Calculations with PET-OMat-S in UPET gave the elastic constant C44 and formation energy of 12 crystals of space group F-43m. The table shows the results.

| crystal | C44 (GPa) | formation energy (eV/atom) |
|---|---|---|
| MnNiAgGe | 23.9 | 0.10 |
| CrGaFeCo | 105.7 | 0.07 |
| MnFeAgGe | 32.3 | 0.26 |
| YTiFe4 | 55.1 | -0.12 |
| MnInNiIr | 81.3 | -0.10 |
| ZnNiCuAu | 66.6 | -0.07 |
| ZrInIr4 | 80.1 | -0.33 |
| Li2CuGe | 68.7 | -0.34 |
| Co4WMo | 126.2 | 0.02 |
| CuAgAuSn | 18.3 | 0.04 |
| TiCoNiRu | 102.6 | -0.15 |
| LaGdAu4 | 7.1 | -0.55 |

In this table, the formation energy of MnFeAgGe is the highest, at 0.26 eV/atom. That of LaGdAu4 is the lowest, at -0.55 eV/atom. We find no clear link between the formation energy and the elastic constant C44 here. The 3 crystals that contain silver have a mean formation energy of 0.13 eV/atom. The others have a mean of -0.17 eV/atom.